Below are the distance to the site's neighbours, change in volume per atom and density of states near the Fermi level of 9 point defects in crystals that contain titanium. All values were calculated with r2SCAN using the unnamed plane-wave code.

```
crystal        crystal structure                      defect  mean distance to neighbours (Å)  change in volume (%)  DOS within 0.4 eV of the Fermi level (states/eV per atom)
Ti3Ta2Si3                   Ama2                      25% Sc                           3.0581                   2.1                                                      0.596
Ti6AlInC2                 P4/mmm  Si-doped, cell of 40 atoms                           2.8693                  -0.6                                                      0.652
ZrTi2Ga4                  I4/mmm  Hf-doped, cell of 28 atoms                           2.7977                  -0.3                                                      0.607
HfTiSi2                   Pmn2_1                    12.5% Zr                           2.7503                   0.3                                                      0.321
ZrHf4Ti2IrSi8                 Pm                    12.5% Na                           2.7386                   0.6                                                      0.381
Ti3NiSi4                      Pm                    6.25% Ge                           2.6228                   0.5                                                      0.510
Ti7C3N4                      R3m                     8.33% S                           2.3670                   2.8                                                      0.315
Zr4HfTiN6                     Cm   C-doped, cell of 36 atoms                           2.2769                   0.5                                                      0.278
HfTi3CN3                     R3m  Zr-doped, cell of 32 atoms                           2.2368                   0.2                                                      0.346
```

Distance to the site's neighbours and density of states near the Fermi level tend to rise together here: a higher density of states near the Fermi level mostly comes with a larger distance to the site's neighbours. Ti3NiSi4 with 6.25% Ge and HfTiSi2 with 12.5% Zr go against this tendency. The density of states near the Fermi level of Ti3NiSi4 with 6.25% Ge is higher (0.510 states/eV per atom against 0.321 states/eV per atom), but its distance to the site's neighbours is smaller (2.6228 Å against 2.7503 Å).

A further exception is Zr-doped HfTi3CN3: its density of states near the Fermi level of 0.346 states/eV per atom is higher than the 0.315 states/eV per atom of Ti7C3N4 with 8.33% S, yet its distance to the site's neighbours, 2.2368 Å, is smaller than that of Ti7C3N4 with 8.33% S (2.3670 Å). With 3.0581 Å, Ti3Ta2Si3 with 25% Sc has the largest distance to the site's neighbours listed, while Zr-doped HfTi3CN3 has the smallest at 2.2368 Å. Of the crystals in the table, 3 contain nitrogen. Their mean distance to the site's neighbours is 2.2936 Å, while the remaining ones average 2.8061 Å.